## Debye temperature and shear modulus for crystals that contain tantalum

The table lists the Debye temperature and shear modulus of 10 crystals that contain tantalum, calculated with PET-OMat-S in UPET.

| crystal | structure | elastic Debye temperature (K) | shear modulus (GPa) |
|---|---|---|---|
| Ta2AlCu | P4/mmm | 299.6 | 60.06 |
| Ta2PtO6 | P4_2/mnm | 371.4 | 64.01 |
| TaNb2P3 | P2/m | 383.6 | 66.12 |
| TaAl2SbO8 | Cm | 541.8 | 77.37 |
| Ba2TaFeO6 | P4/mmm | 487.5 | 91.61 |
| Ta2Nb3C5 | P-6m2 | 463.2 | 98.48 |
| Ta3Nb2VN6 | P-6 | 563.1 | 153.77 |
| TiTaNb2C4 | P2/m | 658.7 | 171.03 |
| Hf2TaNb2C5 | C2/m | 583.3 | 179.07 |
| TaNbN2 | P-3m1 | 598.8 | 184.65 |

At the two ends of the Debye temperature range are TiTaNb2C4, with 658.7 K, and Ta2AlCu, with 299.6 K. Sorting by Debye temperature roughly sorts by shear modulus too: a higher Debye temperature mostly goes with a higher shear modulus. An exception appears with TaAl2SbO8, whose Debye temperature of 541.8 K exceeds that of Ta2Nb3C5 (463.2 K). Its shear modulus, 77.37 GPa, is nevertheless lower than that of Ta2Nb3C5, 98.48 GPa. The mean Debye temperature is 541.8 K for the 6 crystals that contain niobium and 425.1 K for all others.